In the unnamed code, with r2SCAN, the volume per atom and density were calculated for 13 crystals of space group Pm-3n, and the table reports the results. The mean atomic mass is not a calculated result but follows from the formula.

| crystal | volume per atom (Å³) | density (g/cm³) | mean atomic mass (u) |
|---|---|---|---|
| Tl | 30.4 | 11.2 | 204.4 |
| Pt | 15.9 | 20.4 | 195.1 |
| Pd | 15.3 | 11.5 | 106.4 |
| Rh | 14.2 | 12.0 | 102.9 |
| Mo | 15.9 | 10.0 | 96.0 |
| Cd3O | 18.1 | 8.1 | 88.3 |
| Mo3Si | 14.6 | 9.0 | 79.0 |
| As | 19.4 | 6.4 | 74.9 |
| Co | 10.2 | 9.6 | 58.9 |
| Ti | 17.5 | 4.5 | 47.9 |
| Cl | 20.4 | 2.9 | 35.5 |
| S | 16.3 | 3.3 | 32.1 |
| B | 6.1 | 3.0 | 10.8 |

Taken over the whole table, a higher density is mostly found together with a higher mean atomic mass. An exception is Tl against Rh: Tl has the higher mean atomic mass of the two (204.4 u against 102.9 u), yet its density of 11.2 g/cm³ is lower than that of Rh (12.0 g/cm³). Compared with Rh, Tl has heavier atoms but a lower density, since they take up more room (30.4 Å³ against 14.2 Å³ per atom). The highest density in the table belongs to Pt (20.4 g/cm³), the lowest to Cl (2.9 g/cm³).